## The band gap, formation energy and volume per atom of crystals that contain scandium

Using VASP 6.6.1 at the AM05 level, we obtain the band gap, formation energy and volume per atom for 8 crystals that contain scandium. The table below summarizes them.

```
crystal         structure  band gap (eV)  formation energy (eV/atom)  volume per atom (Å³)
ScPS4                 I-4           1.50                       -0.74                 23.80
ScAuSn       half-Heusler           0.15                       -0.80                 22.03
ScAuGe       half-Heusler           0.31                       -0.73                 19.82
ScAuSi       half-Heusler           0.40                       -0.70                 19.03
Sc3Mn3Sn2           P-6m2           0.00                       -0.07                 18.10
Sc3Al3Ga2Ni         P-62m           0.00                       -0.70                 16.73
Sc2AlC2            I4/mmm           0.00                       -0.40                 13.44
Sc2BC2             I4/mmm           0.00                       -0.57                 11.55
```

- For the volume per atom, ScPS4 marks the upper end of the table at 23.80 Å³, and Sc2BC2 marks the lower end at 11.55 Å³.
- The band gap and the volume per atom largely move together: where the band gap is larger, the volume per atom is usually larger too.
- Compare ScAuSi with ScAuSn. The band gap of ScAuSi is larger (0.40 eV against 0.15 eV), while its volume per atom is smaller (19.03 Å³ against 22.03 Å³).
- The 3 crystals that contain gold have a mean volume per atom of 20.29 Å³, the others one of 16.72 Å³.
- The series ScAuSi 19.03 Å³, ScAuGe 19.82 Å³, ScAuSn 22.03 Å³ changes only one element, moving down its group, and the volume per atom grows at each step.

Measured band gaps usually exceed those that AM05 gives.